**Work function, mean nearest-neighbour distance, maximum atomic spin moment and surface energy of films with (10-10) faces**

The work function, mean nearest-neighbour distance, maximum atomic spin moment and surface energy given below were computed for 7 films with (10-10) faces at the PBE level, with GPAW 26.7.0 used for all runs.

```
crystal         crystal structure    film  work function (eV)  mean nearest-neighbour distance (Å)  max. spin moment of an atom (μB)  surface energy (J/m²)
CrTe(10-10)             NiAs type   7.2 Å                 4.5                                 2.82                               3.5                    0.4
MnFeTe2(10-10)              P-3m1  10.8 Å                 4.6                                 2.60                               3.6                    0.5
CoRh(10-10)                  R-3m   3.8 Å                 4.7                                 2.47                               2.0                    2.2
Co2Rh(10-10)            CdI2 type   9.0 Å                 4.6                                 2.45                               1.9                    2.2
FeGe(10-10)                P6/mmm  10.0 Å                 4.4                                 2.44                               2.1                    1.4
TiCrS2(10-10)               P-3m1   8.8 Å                 4.4                                 2.40                               3.1                    0.6
FeBC(10-10)                P6_3mc   7.1 Å                 4.2                                 1.74                               2.6                    2.0
```

Mean nearest-neighbour distance and work function follow each other loosely: the crystals with a larger mean nearest-neighbour distance are mostly those with a larger work function. A counterexample is given by CrTe(10-10) and CoRh(10-10). Although CrTe(10-10) has the larger mean nearest-neighbour distance (2.82 Å against 2.47 Å), a smaller work function is obtained for it (4.5 eV against 4.7 eV).